Mercury-doped crystals that contain oxygen: maximum gap near the Fermi level and maximum atomic spin moment

Using PBE in VASP, we calculated the maximum gap near the Fermi level and maximum atomic spin moment of 17 mercury-doped crystals that contain oxygen, and the results are listed below.

```
crystal,crystal structure,defect,max. gap near the Fermi level (eV),max. spin moment of an atom (μB)
CrInH2O4,Pm,"Hg-doped, cell of 32 atoms",1.15,2.69
NaLiNb2O6,R3,"Hg-doped, cell of 40 atoms",2.09,0.41
LiTaO3,R3c,"Hg-doped, cell of 40 atoms",2.66,0.40
YAgO2,P6_3/mmc,"Hg-doped, +1.2% biaxial strain in the (0001) plane, cell of 32 atoms",1.35,0.25
InBO3,R-3c,"Hg-doped, cell of 40 atoms",1.63,0.19
La2AlGaO6,R-3,"Hg-doped, cell of 40 atoms",3.40,0.17
Al2GaInO6,Cm,"Hg-doped, cell of 30 atoms",1.62,0.17
CsAlO2,Fd-3m,"Hg-doped, cell of 32 atoms",2.79,0.17
AlGaIn2O6,P-6m2,"Hg-doped, cell of 30 atoms",1.10,0.14
In2O3,R-3c,"Hg-doped, cell of 30 atoms",0.26,0.13
AlCuO2,P6_3/mmc,"Hg-doped, cell of 32 atoms",1.24,0.13
ScAlGa2O6,R3,"Hg-doped, cell of 40 atoms",2.51,0.12
LuAl3O6,R3,"Hg-doped, cell of 40 atoms",3.44,0.12
Y2O3,R-3c,"Hg-doped, cell of 30 atoms",2.73,0.12
ScGaO3,R3c,"Hg-doped, cell of 40 atoms",2.53,0.11
AlInCu2O4,R-3m,"Hg-doped, cell of 32 atoms",0.41,0.09
ScGaCu2O4,P-3m1,"Hg-doped, cell of 32 atoms",0.56,0.09
```

For these crystals, maximum gap near the Fermi level and maximum atomic spin moment do not follow each other in any clear way.